For this table we calculated the ionisation energy, band gap and mean nearest-neighbour distance of 7 films with (111) faces, using r2SCAN as implemented in the unnamed plane-wave code.

| crystal | crystal structure | film | ionisation energy (eV) | band gap (eV) | mean nearest-neighbour distance (Å) |
|---|---|---|---|---|---|
| Cu2O(111) | Pn-3m | 9.8 Å | 4.81 | 0.72 | 1.832 |
| Mg2C(111) | antifluorite | 18.8 Å | 3.02 | 1.14 | 2.346 |
| Cs2TeCl6(111) | Fm-3m | 18.1 Å | 6.23 | 2.94 | 2.808 |
| Cd3Cl2F4(111) | – | 10 Å, Cl at the surface | 8.57 | 3.56 | 2.369 |
| CdF2(111) | fluorite | 19.0 Å | 8.59 | 3.89 | 2.333 |
| Ca3Cl2F4(111) | – | 9 Å, Cl at the surface | 8.96 | 6.18 | 2.430 |
| CaF2(111) | fluorite | 9.4 Å | 8.48 | 7.57 | 2.344 |

On the whole, band gap and ionisation energy rise together here: a larger band gap usually comes with a higher ionisation energy. An example that goes the other way: the band gap of CaF2(111) (7.57 eV) is larger than that of CdF2(111) (3.89 eV), and still CaF2(111) has a lower ionisation energy, 8.48 eV compared with 8.59 eV. The band gap spans from 0.72 eV for Cu2O(111) up to 7.57 eV for CaF2(111).